This log entry collects the elastic constant C33, bulk modulus, elastic constant C44 and elastic constant C13 of 10 crystals of space group P4/mmm that contain oxygen, calculated at the PBE level in VASP. Not all of these crystals are known to be makeable, and calculations like these cannot tell. Some are paper crystals only.

```
crystal,C33 (GPa),bulk modulus (GPa),C44 (GPa),C13 (GPa)
HfTiPb2O6,299.48,168.83,82.0,101.6
Mg2ZrHfO6,341.52,163.37,47.1,74.2
SrCaGe2O6,287.20,161.93,132.3,99.5
Ca2ZrHfO6,341.33,161.53,66.3,71.5
Sr2ZrHfO6,326.81,158.15,77.9,73.9
SrGe2PbO6,262.61,157.68,135.1,105.9
Ba2ZrHfO6,301.61,154.23,89.5,80.6
CaSnSO2,135.63,96.68,33.8,37.1
YCd4PO4,138.24,89.49,29.1,47.9
LiHgO,232.41,62.86,17.8,22.1
```

- Range of bulk modulus: from 62.86 GPa for LiHgO up to 168.83 GPa for HfTiPb2O6.
- As a rule, though with exceptions, the elastic constant C33 is higher in crystals whose bulk modulus is higher.
- An exception is HfTiPb2O6 against Ca2ZrHfO6. Its bulk modulus is higher (168.83 GPa against 161.53 GPa), yet its elastic constant C33 is lower (299.48 GPa against 341.33 GPa).
- Those that contain hafnium, 5 in number, average a bulk modulus of 161.22 GPa. For the other crystals the mean is 113.73 GPa.
- Replacing one element by the next one down its group lowers the bulk modulus every time: Mg2ZrHfO6 163.37 GPa, Ca2ZrHfO6 161.53 GPa, Sr2ZrHfO6 158.15 GPa, Ba2ZrHfO6 154.23 GPa.